# Table of density and volume per atom for crystals that contain magnesium

Below you'll find 12 crystals that contain magnesium with their density and volume per atom. These are calculated values. The method was SevenNet-l3i5, run in SevenNet 0.13.0. The mean atomic mass is simply taken from the composition.

| crystal | structure | density (g/cm³) | volume per atom (Å³) | mean atomic mass (u) |
|---|---|---|---|---|
| MgNiF4 | Cmmm | 3.833 | 11.479 | 26.5 |
| Mg2Zn3O5 | Imm2 | 4.369 | 12.343 | 32.5 |
| Mg14AlSb | P-6m2 | 2.253 | 22.529 | 30.6 |
| MgBeSe2 | P3m1 | 3.587 | 22.138 | 47.8 |
| MgZnCdO3 | Cmc2_1 | 5.064 | 13.668 | 41.7 |
| MgZnTe2 | Cmmm | 4.245 | 33.725 | 86.2 |
| CsMgCl3 | P6_3/mmc | 2.918 | 29.999 | 52.7 |
| MgMnSe2 | P-4m2 | 3.707 | 26.564 | 59.3 |
| MgScZnAl3O8 | R3m | 3.928 | 10.374 | 24.5 |
| MgZrRuSn | F-43m | 7.232 | 19.246 | 83.8 |
| MgCu2O4 | I4_1/a | 5.103 | 10.013 | 30.8 |
| YMg | CsCl type | 3.417 | 27.512 | 56.6 |

Crystals with a higher mean atomic mass mostly have a larger volume per atom as well. It is a tendency, not a strict rule. Against this, MgZnCdO3 has a higher mean atomic mass than Mg14AlSb (41.7 u against 30.6 u). Its volume per atom, 13.668 Å³, is smaller than that of Mg14AlSb, 22.529 Å³. With 30.6 u and 30.8 u, Mg14AlSb and MgCu2O4 are close in mean atomic mass. In volume per atom they are not, at 22.529 Å³ against 10.013 Å³. For volume per atom, MgZnTe2 is at the top with 33.725 Å³. MgCu2O4 is at the bottom with 10.013 Å³. 4 crystals in the table contain oxygen. Their mean volume per atom is 11.599 Å³, against 24.149 Å³ for the others.